**Table of shear modulus, elastic constant C11 and band gap for crystals that contain strontium**

For 10 crystals that contain strontium, shear modulus, elastic constant C11 and band gap were calculated with PBEsol using VASP 6.6.1 and are tabulated below.

```
crystal,structure,shear modulus (GPa),C11 (GPa),band gap (eV)
BaSrNb2O6,Fm-3m,91.5,363.73,0.0
BaSrCdAs2,P3m1,18.8,72.11,0.0
SrCaNb2O6,P4/mmm,77.7,394.79,0.0
SrCrO2,P4/mmm,66.7,229.10,0.0
SrMg2ZnIn,I4mm,12.9,41.69,0.0
Sr3BiN,Pm-3m,39.6,103.28,0.2
SrP,P-62m,28.3,84.45,0.4
SrHfS3,cubic perovskite,40.9,173.26,0.5
SrMgTi2O6,Fm-3m,106.6,354.85,1.9
Sr2BIN2,R-3m,16.2,80.49,2.4
```

These entries show no clear dependence of the elastic constant C11 on the band gap. Band gaps calculated with PBEsol are usually smaller than measured ones.